SevenNet calculations with SevenNet-0+D3(BJ) give the distance to the site's neighbours and substitution energy listed here for 10 arsenic-doped crystals.

```
crystal     crystal structure                      defect  mean distance to neighbours (Å)  substitution energy (eV)
SbTe                    P-3m1  As-doped, cell of 48 atoms                            3.001                      0.31
ZrSnS4                   P2/m  As-doped, cell of 24 atoms                            2.728                      1.76
ZrHf2Se4S2                 Cm  As-doped, cell of 27 atoms                            2.690                      1.67
InSe                 P6_3/mmc  As-doped, cell of 32 atoms                            2.611                      1.34
Mo4TeSe4S3                 Pm  As-doped, cell of 24 atoms                            2.544                      0.88
WMoTe2S2                 P3m1  As-doped, cell of 36 atoms                            2.541                      0.02
WSeS                     P3m1  As-doped, cell of 36 atoms                            2.540                      0.88
SiGe4Sn                  P3m1  As-doped, cell of 36 atoms                            2.500                      0.26
Al4GaP5                   R3m  As-doped, cell of 30 atoms                            2.438                      0.29
IrS2                     Pnma  As-doped, cell of 48 atoms                            2.413                      0.19
```

Substitution energy ranges from 0.02 eV for As-doped WMoTe2S2 to 1.76 eV for As-doped ZrSnS4. A larger distance to the site's neighbours is mostly found in crystals whose substitution energy is higher. As-doped InSe does not fit this trend. Its substitution energy is higher than that of As-doped SbTe (1.34 eV against 0.31 eV), yet its distance to the site's neighbours is smaller (2.611 Å against 3.001 Å). A further exception: As-doped Al4GaP5 has a higher substitution energy than As-doped WMoTe2S2, 0.29 eV against 0.02 eV, but its distance to the site's neighbours is smaller, 2.438 Å against 2.541 Å. Energies are given for neutral defects, taking the pure elements as the source and sink of atoms.